Computed work function, mean nearest-neighbour distance and surface energy in films that contain gallium

The table below lists the work function, mean nearest-neighbour distance and surface energy of 17 films that contain gallium. I calculated all values with PBEsol in VASP 6.6.1.

```json
[
  {"crystal": "Ga2CuSiN4(11-20)", "crystal structure": "P-6m2", "film": "8.0 Å", "work function (eV)": 5.07, "mean nearest-neighbour distance (Å)": 1.8296, "surface energy (J/m²)": 1.718},
  {"crystal": "Li3AlGa2O6(100)", "crystal structure": "C2/m", "film": "4.2 Å", "work function (eV)": 5.02, "mean nearest-neighbour distance (Å)": 1.8985, "surface energy (J/m²)": 2.343},
  {"crystal": "GaFe3(0001)", "crystal structure": "P6_3/mmc", "film": "4.1 Å", "work function (eV)": 4.92, "mean nearest-neighbour distance (Å)": 2.4139, "surface energy (J/m²)": 2.132},
  {"crystal": "GaAlN2(11-20)", "crystal structure": "R-3m", "film": "5.8 Å", "work function (eV)": 4.75, "mean nearest-neighbour distance (Å)": 1.9309, "surface energy (J/m²)": 2.452},
  {"crystal": "Al2GaCo2(11-20)", "crystal structure": "P3m1", "film": "8.0 Å", "work function (eV)": 4.73, "mean nearest-neighbour distance (Å)": 2.3881, "surface energy (J/m²)": 1.895},
  {"crystal": "AlGaAu(110)", "crystal structure": "half-Heusler", "film": "8.5 Å", "work function (eV)": 4.69, "mean nearest-neighbour distance (Å)": 2.6049, "surface energy (J/m²)": 1.120},
  {"crystal": "GaInSbN(11-20)", "crystal structure": "P3m1", "film": "5.8 Å", "work function (eV)": 4.67, "mean nearest-neighbour distance (Å)": 2.1289, "surface energy (J/m²)": 0.408},
  {"crystal": "GaIn2Te2Se(11-20)", "crystal structure": "P3m1", "film": "4.2 Å", "work function (eV)": 4.64, "mean nearest-neighbour distance (Å)": 2.7300, "surface energy (J/m²)": 0.258},
  {"crystal": "GaIn2Sb2As(010)", "crystal structure": "Imm2", "film": "6.6 Å", "work function (eV)": 4.64, "mean nearest-neighbour distance (Å)": 2.6609, "surface energy (J/m²)": 0.535},
  {"crystal": "GaN(11-20)", "crystal structure": "R-3m", "film": "7.9 Å", "work function (eV)": 4.64, "mean nearest-neighbour distance (Å)": 1.6830, "surface energy (J/m²)": 1.707},
  {"crystal": "Li2GaPTe(110)", "crystal structure": "P4/mmm", "film": "7.6 Å", "work function (eV)": 4.53, "mean nearest-neighbour distance (Å)": 2.5228, "surface energy (J/m²)": 0.423},
  {"crystal": "Ta3Ga2(100)", "crystal structure": "P4/mbm", "film": "6.8 Å", "work function (eV)": 4.40, "mean nearest-neighbour distance (Å)": 2.5946, "surface energy (J/m²)": 2.933},
  {"crystal": "Ga2InSb2As(100)", "crystal structure": "I-4m2", "film": "5.5 Å", "work function (eV)": 4.39, "mean nearest-neighbour distance (Å)": 2.7650, "surface energy (J/m²)": 0.224},
  {"crystal": "GaIn2(001)", "crystal structure": "I4/mmm", "film": "12.6 Å", "work function (eV)": 4.19, "mean nearest-neighbour distance (Å)": 3.0826, "surface energy (J/m²)": 0.459},
  {"crystal": "Ti3Al2Ga(100)", "crystal structure": "C2/m", "film": "12.6 Å", "work function (eV)": 4.02, "mean nearest-neighbour distance (Å)": 2.7472, "surface energy (J/m²)": 2.276},
  {"crystal": "BaLiGaP2(100)", "crystal structure": "I-4m2", "film": "6.0 Å", "work function (eV)": 3.83, "mean nearest-neighbour distance (Å)": 2.5351, "surface energy (J/m²)": 1.044},
  {"crystal": "MgSc2Ga2(100)", "crystal structure": "P4/mbm", "film": "3.6 Å", "work function (eV)": 3.49, "mean nearest-neighbour distance (Å)": 2.7704, "surface energy (J/m²)": 1.523}
]
```

- A larger mean nearest-neighbour distance tends to come with a smaller work function here, although the pattern is not strict.
- Compare GaFe3(0001) with GaN(11-20): with mean nearest-neighbour distance values of 2.4139 Å and 1.6830 Å, the mean nearest-neighbour distance of GaFe3(0001) is larger. Its work function, however, is larger, at 4.92 eV against 4.64 eV.
- No crystal in the table has a work function above that of Ga2CuSiN4(11-20) (5.07 eV) or below that of MgSc2Ga2(100) (3.49 eV).